The effective hole mass, band gap and effective electron mass of 6 crystals that contain oxygen are given below. Each value is a calculated result. The calculations used LDA in GPAW. Before these calculations, the structures had been relaxed with PBEsol.

```
crystal           hole mass (mₑ)  band gap (eV)  electron mass (mₑ)
AlInO3 (R3c)                2.63           2.39                0.29
SiO2 (I4_1/amd)             2.47           6.07                0.43
SiGeSn2O8 (Cmmm)            1.40           1.17                0.22
SrGa2O4 (Cc)                1.37           2.95                0.35
SrCaMg2O8 (P-1)             1.37           2.89                1.71
Si2GeSnO8 (C2/m)            1.31           2.51                0.31
```

The band gap mostly grows with the effective electron mass. A few crystals may break this pattern. An exception: SrCaMg2O8 has an effective electron mass of 1.71 mₑ, above the 0.43 mₑ of SiO2. Its band gap, 2.89 eV, is smaller than the 6.07 eV of SiO2. The largest band gap belongs to SiO2, with 6.07 eV. The smallest belongs to SiGeSn2O8, with 1.17 eV.